## Calculated work function and density of states near the Fermi level of films that contain nickel

Using VASP at the r2SCAN level, we calculated the work function and density of states near the Fermi level of 10 films that contain nickel. The results are tabulated below. All structures were first relaxed with PBEsol and then used unchanged in the calculations.

| crystal | crystal structure | film | work function (eV) | DOS within 0.2 eV of the Fermi level (states/eV per atom) |
|---|---|---|---|---|
| Al3Ni(010) | Pnma | 7.3 Å | 3.7 | 0.4 |
| TiAl3NiPt(010) | Amm2 | 3.9 Å | 4.3 | 0.7 |
| Ni2SiGe(010) | Pmc2_1 | 17.0 Å | 4.4 | 0.4 |
| FeNiB2(010) | Pmn2_1 | 10.2 Å | 4.4 | 0.6 |
| TiAlCoNi(110) | P4mm | 8.3 Å | 4.4 | 0.7 |
| Al5NiCuPt2(11-20) | P3m1 | 6.1 Å | 4.6 | 0.5 |
| Fe2Ni5(100) | C2/m | 10.0 Å | 4.6 | 0.9 |
| NiRu(10-10) | R-3m | 5.2 Å | 4.7 | 1.8 |
| Al5CoNi4(110) | P4/mmm | 4.0 Å | 4.8 | 0.8 |
| Fe3Ni(111) | Cu3Au type | 4.0 Å | 4.8 | 0.9 |

Crystals with a higher density of states near the Fermi level generally have a larger work function as well, although the trend is not without exceptions. The tendency does not hold for TiAl3NiPt(010) and Al5NiCuPt2(11-20). The density of states near the Fermi level is 0.7 states/eV per atom for TiAl3NiPt(010) and 0.5 states/eV per atom for Al5NiCuPt2(11-20), while the work function is 4.3 eV and 4.6 eV respectively, so the work function of TiAl3NiPt(010) is smaller.